Computed volume per atom and density, crystals that contain phosphorus

The table below lists the volume per atom and density of 8 crystals that contain phosphorus, which we calculate with PBE in the unnamed plane-wave code.

| crystal | structure | volume per atom (Å³) | density (g/cm³) |
|---|---|---|---|
| Al2B3P5 | I-4m2 | 15.09 | 2.65 |
| AlB2P3 | P31m | 14.62 | 2.68 |
| Sc4BP3 | P-3m1 | 18.12 | 3.25 |
| Ga3InAsP | P6mm | 34.24 | 3.48 |
| Ba3P5 | Pm-3m | 31.03 | 3.79 |
| In2P | P3_121 | 33.55 | 4.30 |
| ScIn3SbP | P4/mmm | 30.77 | 4.88 |
| ZnMoP | P4/nmm | 14.38 | 7.40 |

Ga3InAsP shows the largest volume per atom in the table, at 34.24 Å³, while ZnMoP has the smallest, at 14.38 Å³. We find no clear link between density and volume per atom in these data. Density equals the mean atomic mass divided by the volume per atom. With mass in u and volume in Å³, multiplying by 1.6605 gives g/cm³. Averaging the volume per atom gives 32.85 Å³ over the 3 crystals that contain indium and 18.65 Å³ over the others.